### Crystals of space group P3m1: calculated volume per atom, basal-plane Drude plasma energy and density of states near the Fermi level

Using GPAW 26.7.0, we computed the volume per atom, basal-plane Drude plasma energy and density of states near the Fermi level of 13 crystals of space group P3m1 at the PBEsol level. The results are listed in the table.

```
crystal,volume per atom (Å³),basal-plane Drude plasma energy (eV),DOS within 0.2 eV of the Fermi level (states/eV per atom)
HfRuN,13.16,3.9,0.68
TiWN,11.94,5.3,0.40
InAuPdSb,20.94,6.4,0.35
InAgAuSb,22.39,6.8,0.33
InCuAuPd,18.57,6.5,0.33
AlCu,13.51,6.9,0.31
ZrWN,13.68,4.8,0.31
InCuAuSb,20.27,7.1,0.31
HfWN,13.42,4.9,0.30
Al3CuAg,16.06,6.2,0.29
Al3CoCu,13.90,5.1,0.28
Al3NiCu,14.02,6.0,0.20
HfNbCN,11.23,2.8,0.18
```

With a basal-plane Drude plasma energy of 7.1 eV, InCuAuSb stands at the upper end of the range, while HfNbCN, at 2.8 eV, marks the lower end. In general, the basal-plane Drude plasma energy increases with the volume per atom, so that a larger volume per atom mostly goes along with a higher basal-plane Drude plasma energy. This trend is not without exceptions. Al3CuAg has a larger volume per atom than AlCu (16.06 Å³ against 13.51 Å³), yet its basal-plane Drude plasma energy is lower (6.2 eV against 6.9 eV). Although the volume per atom is almost identical for AlCu (13.51 Å³) and ZrWN (13.68 Å³), the basal-plane Drude plasma energy differs markedly, at 6.9 eV and 4.8 eV, respectively. The 3 crystals that contain hafnium have a mean basal-plane Drude plasma energy of 3.9 eV, compared with 6.1 eV for the remaining crystals.